Listed here are 9 crystals that contain nickel with their volume per atom, density and density of states near the Fermi level, calculated with LDA in VASP.

| crystal | volume per atom (Å³) | density (g/cm³) | DOS within 0.2 eV of the Fermi level (states/eV per atom) |
|---|---|---|---|
| Fe2Co5Ni2Si (P4/mmm) | 9.81 | 9.3 | 1.821 |
| Co4Ni2Ir (Cm) | 10.66 | 12.1 | 1.372 |
| NbNiGe (P6_3mc) | 14.00 | 8.9 | 0.625 |
| VNi3Si3Ge (Pm) | 12.23 | 6.5 | 0.473 |
| CoNiRuSi6 (P3m1) | 13.20 | 5.4 | 0.341 |
| Al5Ni2Cu2Pt (P3m1) | 13.73 | 6.9 | 0.318 |
| NiPd2PtSi4 (Pm) | 13.79 | 8.7 | 0.258 |
| Li2NiAs2 (Cmcm) | 15.63 | 4.7 | 0.211 |
| CoNiSi2Ge2 (R-3m) | 13.52 | 6.5 | 0.202 |

The density is highest for Co4Ni2Ir and lowest for Li2NiAs2. There is a tendency for the density of states near the Fermi level to increase with the density. The tendency does not hold for NiPd2PtSi4 and VNi3Si3Ge. Although the density of NiPd2PtSi4 is higher (8.7 g/cm³ against 6.5 g/cm³), its density of states near the Fermi level is lower (0.258 states/eV per atom against 0.473 states/eV per atom). Measured volumes are usually slightly larger than those from LDA, so the calculated densities are slightly too high.